6 single layers, each with its band gap and effective electron mass. The numbers come from my WC calculations in FLEUR MaX-R8.1. The geometries come from an earlier r2SCAN relaxation.

```json
[
  {"crystal": "PbSe", "band gap (eV)": 1.26, "electron mass (mₑ)": 0.122},
  {"crystal": "PbS", "band gap (eV)": 1.64, "electron mass (mₑ)": 0.159},
  {"crystal": "In2BrCl", "band gap (eV)": 2.43, "electron mass (mₑ)": 0.343},
  {"crystal": "HfBr2", "band gap (eV)": 0.84, "electron mass (mₑ)": 0.389},
  {"crystal": "Hf2SeS3", "band gap (eV)": 0.90, "electron mass (mₑ)": 0.391},
  {"crystal": "MgI2", "band gap (eV)": 3.61, "electron mass (mₑ)": 0.393}
]
```

MgI2 has the largest band gap in the table, 3.61 eV. HfBr2 has the smallest, 0.84 eV. There is no obvious link between the band gap and the effective electron mass in these data.